The band gaps shown here for 13 crystals that contain hafnium come from GLLB-SC calculations run in GPAW. Relaxation of the structures had been done with r2SCAN in advance. The column for mean atomic mass is derived from the formula alone.

```json
[
  {"crystal": "HfSi2O6 (C222)", "mean atomic mass (u)": 36.74, "band gap (eV)": 9.256},
  {"crystal": "Mg4HfSiO8 (C2/m)", "mean atomic mass (u)": 30.84, "band gap (eV)": 6.784},
  {"crystal": "CaHfAl2O6 (R32)", "mean atomic mass (u)": 36.85, "band gap (eV)": 6.748},
  {"crystal": "HfO2 (fluorite)", "mean atomic mass (u)": 70.16, "band gap (eV)": 6.620},
  {"crystal": "ZrHf2SnO8 (I-42m)", "mean atomic mass (u)": 57.91, "band gap (eV)": 6.576},
  {"crystal": "KHf2AsO6 (Amm2)", "mean atomic mass (u)": 56.70, "band gap (eV)": 6.088},
  {"crystal": "HfTiO4 (Cm)", "mean atomic mass (u)": 48.39, "band gap (eV)": 5.394},
  {"crystal": "HfTiO4 (P2_1)", "mean atomic mass (u)": 48.39, "band gap (eV)": 4.572},
  {"crystal": "HfTi3O8 (Immm)", "mean atomic mass (u)": 37.51, "band gap (eV)": 4.004},
  {"crystal": "Hf3PbO8 (Immm)", "mean atomic mass (u)": 72.56, "band gap (eV)": 3.383},
  {"crystal": "HfSiC2 (R3m)", "mean atomic mass (u)": 57.65, "band gap (eV)": 2.417},
  {"crystal": "HfSnSO2 (P4/mmm)", "mean atomic mass (u)": 72.25, "band gap (eV)": 1.445},
  {"crystal": "Hf2Pt2SeS7 (Cm)", "mean atomic mass (u)": 87.54, "band gap (eV)": 1.076}
]
```

In most cases, the crystals whose mean atomic mass is higher have a smaller band gap. HfO2 and HfTi3O8 go against this tendency. The mean atomic mass of HfO2 is higher (70.16 u against 37.51 u), but its band gap is larger (6.620 eV against 4.004 eV). Similarly, the mean atomic mass of ZrHf2SnO8 (57.91 u) is higher than that of HfTiO4 (P2_1) (48.39 u), and yet the band gap of ZrHf2SnO8, 6.576 eV, is larger than the 4.572 eV of HfTiO4 (P2_1). Of all entries, HfSi2O6 has the largest band gap, at 9.256 eV, and Hf2Pt2SeS7 the smallest, at 1.076 eV. KHf2AsO6 and HfSiC2 have nearly the same mean atomic mass (56.70 u and 57.65 u) but clearly different band gap, 6.088 eV against 2.417 eV.

Whether every crystal listed here can actually be made is not settled by these calculations. Some are known only on paper.